Below you will find 11 point defects in crystals that contain tellurium, together with their change in volume per atom and distance to the site's neighbours. These numbers were calculated using UPET 0.3.1 and PET-OMat-S+D3(BJ).

\begin{tabular}{lrrrr}
\hline
crystal & crystal structure & defect & change in volume (\%) & mean distance to neighbours (Å) \\
\hline
BiTeCl & P6\_3mc & O-doped, cell of 24 atoms & -2.525 & 2.3378 \\
GaGeTe & R-3m & 12.5\% As & -2.462 & 2.4607 \\
Ga2TeSe & R3m & P-doped, −1.2\% biaxial strain in the (0001) plane, cell of 28 atoms & -1.321 & 2.3736 \\
Ga3InTeSe3 & P3m1 & S-doped, cell of 32 atoms & -0.718 & 2.4261 \\
CdHgTeS & Cm & 12.5\% Ga, +1.5\% biaxial strain in the (11-20) plane & -0.487 & 2.4646 \\
Cd5Te4S & R3m & Bi-doped, cell of 30 atoms & 0.748 & 2.8240 \\
Al2CdTe4 & I-4 & Sn-doped, cell of 35 atoms & 1.014 & 2.8407 \\
GaAgTe2 & I-42d & Sn-doped, cell of 32 atoms & 1.798 & 2.8487 \\
W2TeSe3 & Pmn2\_1 & 8.33\% I & 1.826 & 2.7513 \\
ZnCdTeSe & R3m & Bi-doped, cell of 28 atoms & 2.755 & 2.9236 \\
Zn5Te2Se2S & Imm2 & 20\% Ga & 3.137 & 2.4801 \\
\hline
\end{tabular}

Of the crystals in the table, Zn5Te2Se2S with 20% Ga has the largest change in volume per atom, at 3.137 %, and O-doped BiTeCl has the smallest, at -2.525 %. The change in volume per atom and the distance to the site's neighbours tend to rise together in this table, although not without exception. Compare Zn5Te2Se2S with 20% Ga with Sn-doped Al2CdTe4. Although Zn5Te2Se2S with 20% Ga has the larger change in volume per atom of the two (3.137 % and 1.014 %), its distance to the site's neighbours of 2.4801 Å is smaller than the 2.8407 Å of Sn-doped Al2CdTe4.